## Calculated substitution energy and maximum gap near the Fermi level of point defects in crystals that contain indium

We calculate the substitution energy and maximum gap near the Fermi level of 16 point defects in crystals that contain indium with r2SCAN, using VASP, and collect the results in the table below.

| crystal | crystal structure | defect | substitution energy (eV) | max. gap near the Fermi level (eV) |
|---|---|---|---|---|
| In2Si2O7 | Fd-3m | H-doped, cell of 44 atoms | 5.9 | 2.878 |
| Ga5In3N8 | P3m1 | Cd-doped, cell of 48 atoms | 3.3 | 0.538 |
| MgInAg2F7 | Imma | Tl-doped, cell of 44 atoms | 3.3 | 1.383 |
| GaInCu2O4 | P-3m1 | Ge-doped, cell of 32 atoms | 2.2 | 0.334 |
| Al2GaInN4 | P-42m | Si-doped, cell of 32 atoms | 2.2 | 2.254 |
| InS | – | Sn-doped, sheet, cell of 36 atoms | 1.7 | 1.665 |
| ScAl2InS6 | R3 | Ga-doped, cell of 40 atoms | 1.5 | 2.174 |
| InAlN2 | R3m | Sn-doped, cell of 28 atoms | 1.1 | 1.195 |
| In3AgP2Se2 | P-4m2 | Tl-doped, cell of 32 atoms | 1.1 | 0.311 |
| In4CuAg3Te8 | P-4 | Cd-doped, cell of 32 atoms | 0.4 | 0.531 |
| GaInP2 | Cm | As-doped, cell of 36 atoms | 0.1 | 0.787 |
| AlGa2In5Sb8 | Amm2 | Mg-doped, cell of 32 atoms | 0.0 | 0.256 |
| BaIn2O4 | P2_1/m | Ga-doped, cell of 28 atoms | -0.1 | 2.769 |
| In2O3 | R-3c | Ga-doped, cell of 30 atoms | -0.2 | 1.862 |
| Sc2InN3 | P-3m1 | Mg-doped, cell of 48 atoms | -1.2 | 1.257 |
| InP | zinc blende | Sc-doped, cell of 32 atoms | -1.4 | 1.319 |

The maximum gap near the Fermi level spans from 0.256 eV for Mg-doped AlGa2In5Sb8 to 2.878 eV for H-doped In2Si2O7. For these crystals, knowing the maximum gap near the Fermi level tells us little about the substitution energy. We treat all defects as neutral and compute their energies for atoms exchanged with the pure elements.